Band gaps of crystals that contain oxygen

Below you'll find 17 crystals that contain oxygen with their band gaps. These are calculated values. The method was LDA, run in CP2K 2026.2. The geometries come from an earlier relaxation with r2SCAN. That is not the method behind the values here. Mean atomic mass needs no calculation here. The formula alone gives it.

| crystal | structure | band gap (eV) | mean atomic mass (u) |
|---|---|---|---|
| RbLaV2O6 | Fm-3m | 0.00 | 42 |
| Cr2NiO4 | spinel | 0.00 | 32 |
| Y3TiO6 | P-62m | 0.00 | 41 |
| InCuO2 | R-3m | 0.25 | 53 |
| Cd2SnO4 | Pbam | 0.32 | 58 |
| GeSn3O8 | Pmmm | 0.56 | 46 |
| ZrSO | P4/nmm | 0.77 | 46 |
| MgZn5O6 | P3m1 | 0.92 | 37 |
| MgZn7O8 | Cm | 0.95 | 38 |
| K4Na4ICl3O2 | Amm2 | 1.05 | 37 |
| Ti2N2O | Cc | 1.32 | 28 |
| ZrTi2Pb3O9 | P4/mmm | 1.55 | 64 |
| ZrSnPb2O6 | Cm | 2.39 | 72 |
| Al6MoO12 | R-3 | 2.41 | 24 |
| La2TiGeO7 | Cmc2_1 | 2.44 | 46 |
| La2YSc3O9 | P4/mmm | 2.48 | 43 |
| RbCaCO3F | P-6m2 | 4.13 | 29 |

Sorting by mean atomic mass doesn't bring the band gap into any clear order.